### Calculated electron affinity and band gap of films that contain arsenic

Here we give the electron affinity and band gap of 12 films that contain arsenic. The values come from PBEsol calculations in VASP.

```
crystal          crystal structure                     film  electron affinity (eV)  band gap (eV)
CoAs2O6(11-20)               P-31m                    7.2 Å                    5.99          0.188
GaInAsP(010)                    Cm                    6.1 Å                    4.78          0.357
Cd2Ge2As3N(110)                  –    8 Å, N at the surface                    4.44          0.523
AlAs(110)              zinc blende                    8.0 Å                    4.35          1.045
CdSnAs2(110)                 I-42d                    8.6 Å                    4.35          0.596
GaAs(110)                        –  10 Å, As at the surface                    4.26          0.701
Al2Ga3As5(100)               I-4m2                    8.0 Å                    4.18          0.947
Ga2InAsP2(010)                Imm2                    8.0 Å                    4.16          0.788
Al2BAs3(010)                     –  11 Å, As at the surface                    4.11          0.507
GaAlAs2(010)                Pmc2_1                   20.8 Å                    3.99          1.089
Ga3AlAs4(11-20)               P3m1                    8.0 Å                    3.93          1.356
Al4SbAs3(010)                   Cm                    4.1 Å                    3.80          1.706
```

The band gap ranges from 0.188 eV for CoAs2O6(11-20) to 1.706 eV for Al4SbAs3(010). As a rule, the electron affinity is smaller where the band gap is larger. The rule does not always hold. Among the departures from this tendency is AlAs(110). Its band gap of 1.045 eV exceeds the 0.507 eV of Al2BAs3(010), whereas its electron affinity (4.35 eV) is larger than the 4.11 eV found for Al2BAs3(010). The mean band gap is 1.108 eV for the 6 crystals that contain aluminium, and 0.525 eV for the rest.